Calculated effective hole mass and volume per atom of crystals of space group I-4

The table below lists the effective hole mass and volume per atom of 10 crystals of space group I-4, as calculated with r2SCAN in the unnamed plane-wave code. The mean atomic mass in the table is not a calculated result but follows from the chemical formula.

| crystal | mean atomic mass (u) | hole mass (mₑ) | volume per atom (Å³) |
|---|---|---|---|
| CsP4F13 | 27.99 | 3.350 | 17.3 |
| YV2AlO8 | 28.81 | 1.738 | 10.5 |
| YV2GaO8 | 32.38 | 1.828 | 10.8 |
| YV2InO8 | 36.13 | 2.385 | 11.4 |
| Sc2TaNbO8 | 40.98 | 1.810 | 10.9 |
| MgZnGaAgS4 | 49.44 | 0.737 | 21.3 |
| NaInRe2O8 | 53.19 | 1.873 | 15.8 |
| Be2GeSnAs4 | 63.63 | 0.183 | 21.0 |
| BeAg2SnSe4 | 82.42 | 0.347 | 24.5 |
| AlGaCuAgTe4 | 97.32 | 0.191 | 29.0 |

Of the crystals listed, AlGaCuAgTe4 has the largest volume per atom, 29.0 Å³, and YV2AlO8 has the smallest volume per atom, 10.5 Å³. In general, the volume per atom is larger where the mean atomic mass is higher.

This does not hold for Sc2TaNbO8 compared with CsP4F13. With a higher mean atomic mass, 40.98 u versus 27.99 u, Sc2TaNbO8 nonetheless has a smaller volume per atom, 10.9 Å³ versus 17.3 Å³. Averaged over the 3 crystals that contain silver, the volume per atom is 24.9 Å³. For the remaining crystals the mean is 14.0 Å³. In YV2AlO8 10.5 Å³, YV2GaO8 10.8 Å³, YV2InO8 11.4 Å³, where one element is exchanged for successive members of the same group, the volume per atom grows from each compound to the next. It cannot be concluded from these calculations that all of the crystals can be prepared, and some of them exist only on paper.